**Computed density and lattice parameter a for crystals of space group P4/mmm that contain tellurium**

The following 10 crystals of space group P4/mmm that contain tellurium are shown with density and lattice parameter a. The calculations used vdW-DF-cx and were run in SIESTA.

```
crystal   density (g/cm³)  a (Å)
GaSnTe2             6.271   4.36
SnPbTe2             7.222   4.55
CdSnTeSe            6.677   4.22
SnPbTeSe            7.126   4.45
GeSnTeSe            6.032   4.24
YPbPTe              6.700   4.29
HgSnTeSe            8.042   4.20
InSnTe2             6.457   4.46
AgBiTe2             8.146   4.35
Sn2TeSe             6.116   4.40
```

At 4.55 Å, the lattice parameter a of SnPbTe2 is the largest here. The lattice parameter a of HgSnTeSe, 4.20 Å, is the smallest. Sorting these crystals by lattice parameter a gives no clear order in density. Averaged over the 3 crystals that contain lead, the lattice parameter a is 4.43 Å. For the others it is 4.32 Å. The lattice parameter a of GaSnTe2 (4.36 Å) is close to that of AgBiTe2 (4.35 Å). The density, though, is 6.271 g/cm³ for GaSnTe2 and 8.146 g/cm³ for AgBiTe2.